**Results for crystals of space group P6/mmm: shear modulus, bulk modulus, Poisson's ratio and density**

For 13 crystals of space group P6/mmm, the table reports the shear modulus, bulk modulus, Poisson's ratio and density as calculated with PBE in GPAW.

```
crystal  shear modulus (GPa)  bulk modulus (GPa)  Poisson's ratio  density (g/cm³)
TiB2                  258.26               254.8           0.1212            4.490
HfB2                  241.85               253.3           0.1379           11.087
VB2                   238.66               284.0           0.1718            5.089
NbB2                  207.85               289.3           0.2102            6.854
TaB2                  202.18               304.8           0.2284           12.164
HfBe5                 115.87               131.7           0.1599            6.039
ZrBe5                 109.37               127.3           0.1661            3.615
Hf                     61.63               109.3           0.2627           13.253
YGa2                   50.25                72.2           0.2177            5.947
WSe3                   29.44                57.0           0.2798            5.327
BaSi2                  19.18                47.5           0.3222            4.179
Li2Ag                  13.50                34.1           0.3249            4.101
Ag2Hg                  10.37                73.9           0.4330           11.742
```

TiB2 shows the highest shear modulus in the table, at 258.26 GPa, while Ag2Hg shows the lowest shear modulus, at 10.37 GPa. As a rule, the Poisson's ratio is lower where the shear modulus is higher, with some exceptions. Against the trend, the Poisson's ratio of VB2 is higher than that of HfBe5, 0.1718 against 0.1599, although its shear modulus is higher, 238.66 GPa against 115.87 GPa. In the series VB2 238.66 GPa, NbB2 207.85 GPa, TaB2 202.18 GPa, one element moves down its group of the periodic table, and the shear modulus falls at each step. Among the crystals that contain boron, 5 in number, the shear modulus averages 229.76 GPa. Among the rest it averages 51.20 GPa. Calculations with PBE usually overestimate volumes slightly. The densities are then slightly too low.